### Crystals of space group C2/m: effective electron mass and volume per atom

We calculated the effective electron mass and volume per atom of 9 crystals of space group C2/m with PBE, using VASP. The values are collected below. Mean atomic masses come directly from the formulas, not from the calculations.

```
crystal       mean atomic mass (u)  electron mass (mₑ)  volume per atom (Å³)
Mg4SiSnO8                     26.6                0.33                 10.92
Ba2LaNbSe6                    98.0                0.42                 31.26
Y2ScInN4                      49.2                0.38                 13.51
Ga2In2SiO8                    40.4                0.25                 12.49
Cd2SeSO8                      38.7                0.44                 14.53
ZnAl2Ga2CdO8                  35.7                0.26                 10.86
Li2AgF3                       29.8                0.70                 11.15
YScInN3                       48.5                0.39                 13.14
Sc5GaN6                       31.5                0.29                 11.28
```

Sorting by mean atomic mass roughly sorts by volume per atom too: a higher mean atomic mass mostly goes with a larger volume per atom. An exception appears with ZnAl2Ga2CdO8, whose mean atomic mass of 35.7 u exceeds that of Li2AgF3 (29.8 u). Its volume per atom, 10.86 Å³, is nevertheless smaller than that of Li2AgF3, 11.15 Å³. The largest volume per atom in the table belongs to Ba2LaNbSe6 (31.26 Å³), the smallest to ZnAl2Ga2CdO8 (10.86 Å³). Densities from PBE are usually slightly too low, because the calculated volumes are slightly larger than measured.